Table of outward shift of the neighbours, maximum shift of a host atom, density of states near the Fermi level and defect formation energy for point defects in crystals that contain titanium

In the following table you will find 10 point defects in crystals that contain titanium together with their outward shift of the neighbours, maximum shift of a host atom, density of states near the Fermi level and defect formation energy. All of these numbers were calculated with PBEsol in VASP.

```
crystal    crystal structure                                                               defect  mean outward shift of neighbours (Å)  max. shift of a host atom (Å)  DOS within 0.4 eV of the Fermi level (states/eV per atom)  defect formation energy (eV)
Ba2TiNbO6             P4/mmm                  O vacancy (next to 1 Nb and 1 Ti), cell of 29 atoms                                  0.05                            0.1                                                        0.3                           6.3
HfTiCN                P4/mmm  Hf vacancy, −1% biaxial strain in the (001) plane, cell of 31 atoms                                  0.05                            0.1                                                        0.2                           5.4
Ti8N5                  P-4m2                           Ti vacancy (site 3 of 4), cell of 25 atoms                                  0.04                            0.1                                                        0.6                           4.6
HfTi2N3                P-3m1                                         Ti vacancy, cell of 23 atoms                                  0.07                            0.1                                                        0.3                           3.7
HfTi3Si4                  Pm                           Ti vacancy (site 3 of 3), cell of 31 atoms                                 −0.08                            0.1                                                        0.4                           3.5
Ti3CrN4               P4/mmm                    Cr-on-Ti antisite (site 2 of 2), cell of 32 atoms                                 −0.01                            0.0                                                        0.4                           2.8
TiTaAl4                 Amm2                                         Ti vacancy, cell of 35 atoms                                 −0.03                            0.1                                                        0.4                           2.0
Ti2NbMoN4               P3m1                    Nb-on-Ti antisite (site 1 of 2), cell of 32 atoms                                  0.02                            0.0                                                        0.5                           0.7
TiNbSi4                 Amm2                           Si vacancy (site 1 of 4), cell of 29 atoms                                 −0.06                            0.3                                                        0.3                           0.0
Zr3Ti2Al                 R32                                  Ti-on-Zr antisite, cell of 24 atoms                                 −0.04                            0.1                                                        1.2                          −0.1
```

Of all the crystals here, the Ti vacancy in HfTi2N3 has the largest outward shift of the neighbours (0.07 Å), while the Ti vacancy in HfTi3Si4 has the smallest (−0.08 Å). A larger outward shift of the neighbours usually goes with a higher defect formation energy here. Compare the Nb-on-Ti antisite in Ti2NbMoN4 with the Ti vacancy in HfTi3Si4. Although the Nb-on-Ti antisite in Ti2NbMoN4 has the larger outward shift of the neighbours, 0.02 Å against −0.08 Å, its defect formation energy of 0.7 eV is lower than that of the Ti vacancy in HfTi3Si4, 3.5 eV. Of the crystals in the table, 5 contain nitrogen. Their mean outward shift of the neighbours is 0.03 Å, while the others average −0.03 Å.

All defects here are neutral. Their energies refer to atoms exchanged with the pure elements.